Calculated ionisation energy, electron affinity and minimum direct gap for films with (0001) faces

Calculated ionisation energy, electron affinity and minimum direct gap for 8 films with (0001) faces (r2SCAN, VASP 6.6.1). All crystal structures had first been relaxed with PBEsol.

<table>
<tr><th>crystal</th><th>crystal structure</th><th>film</th><th>ionisation energy (eV)</th><th>electron affinity (eV)</th><th>minimum direct gap (eV)</th></tr>
<tr><td>SnO2(0001)</td><td>P3_121</td><td>8.3 Å</td><td>7.711</td><td>5.471</td><td>2.296</td></tr>
<tr><td>Ge15P2N18(0001)</td><td>–</td><td>8 Å, P at the surface</td><td>6.023</td><td>4.693</td><td>1.336</td></tr>
<tr><td>GeSn(0001)</td><td>R-3m</td><td>21.2 Å, H-capped</td><td>4.550</td><td>4.367</td><td>0.183</td></tr>
<tr><td>B6As(0001)</td><td>R-3m</td><td>7.9 Å</td><td>5.697</td><td>4.210</td><td>1.487</td></tr>
<tr><td>Ge(0001)</td><td>P6_3/mmc</td><td>6.6 Å, H-capped</td><td>4.768</td><td>3.747</td><td>1.021</td></tr>
<tr><td>TiZnO3(0001)</td><td>R-3</td><td>9.2 Å</td><td>6.738</td><td>3.187</td><td>3.631</td></tr>
<tr><td>CaMg2Bi2(0001)</td><td>P-3m1</td><td>7.6 Å</td><td>4.013</td><td>2.762</td><td>1.251</td></tr>
<tr><td>Bi2O3(0001)</td><td>R-3c</td><td>4.6 Å</td><td>4.762</td><td>2.532</td><td>2.230</td></tr>
</table>

TiZnO3(0001) has the largest minimum direct gap, at 3.631 eV. GeSn(0001) has the smallest, at 0.183 eV. Most crystals with a higher ionisation energy have a larger minimum direct gap too, but the trend is not strict.

Ge15P2N18(0001) goes against this: its ionisation energy is higher than that of Bi2O3(0001) (6.023 eV against 4.762 eV), yet its minimum direct gap of 1.336 eV is smaller than the 2.230 eV of Bi2O3(0001). Split by whether they contain oxygen: 3 crystals do, with a mean minimum direct gap of 2.719 eV, and the rest average 1.056 eV.